Comparing films with (110) faces that contain nickel by density of states near the Fermi level and maximum atomic spin moment

This step of the workflow collects the density of states near the Fermi level and maximum atomic spin moment of 14 films with (110) faces that contain nickel, each calculated with WC using SIESTA 5.4.2. The crystal structures used here were relaxed beforehand with PBEsol.

| crystal | crystal structure | film | DOS within 0.2 eV of the Fermi level (states/eV per atom) | max. spin moment of an atom (μB) |
|---|---|---|---|---|
| Ni3Pd(110) | Pmmm | 8.3 Å | 1.7 | 0.8 |
| NiPt(110) | P4/mmm | 3.8 Å | 1.6 | 0.8 |
| FeNi2(110) | I4/mmm | 7.0 Å | 1.0 | 3.1 |
| NiCu(110) | C2/m | 4.7 Å | 1.3 | 0.5 |
| CoNiPd2(110) | Pmm2 | 4.3 Å | 1.2 | 2.0 |
| CoNi2Cu(110) | Pmm2 | 8.0 Å | 1.2 | 1.8 |
| Fe2CoNi(110) | P4/mmm | 4.1 Å | 0.7 | 3.0 |
| CoNi(110) | P4/mmm | 6.9 Å | 1.3 | 1.9 |
| Fe5CoNi4(110) | P2/m | 8.5 Å | 0.9 | 3.1 |
| Fe2Ni3Pt(110) | P4/mmm | 7.3 Å | 1.1 | 3.1 |
| CoNi3B2(110) | Fmm2 | 3.6 Å | 0.9 | 1.2 |
| Fe5Co4Ni(110) | P4/mmm | 4.0 Å | 0.8 | 3.0 |
| Fe2NiPt(110) | Pmmm | 8.5 Å | 0.8 | 3.0 |
| MnNi(110) | CsCl type | 8.1 Å | 0.6 | 3.8 |

Across most of the table, the crystals with a larger maximum atomic spin moment are the ones with a lower density of states near the Fermi level. One exception is FeNi2(110) compared with Fe2CoNi(110): its maximum atomic spin moment is larger, 3.1 μB against 3.0 μB, but its density of states near the Fermi level of 1.0 states/eV per atom is higher than the 0.7 states/eV per atom of Fe2CoNi(110). CoNiPd2(110) and CoNi3B2(110) also depart from the tendency: the maximum atomic spin moment is larger for CoNiPd2(110) (2.0 μB) than for CoNi3B2(110) (1.2 μB), whereas the density of states near the Fermi level is higher for CoNiPd2(110) (1.2 states/eV per atom) than for CoNi3B2(110) (0.9 states/eV per atom). If only the 6 crystals that contain iron are considered, the mean density of states near the Fermi level is 0.9 states/eV per atom. The remaining crystals give a mean of 1.2 states/eV per atom. Of the crystals in the table, Ni3Pd(110) has the highest density of states near the Fermi level, at 1.7 states/eV per atom, and MnNi(110) has the lowest, at 0.6 states/eV per atom.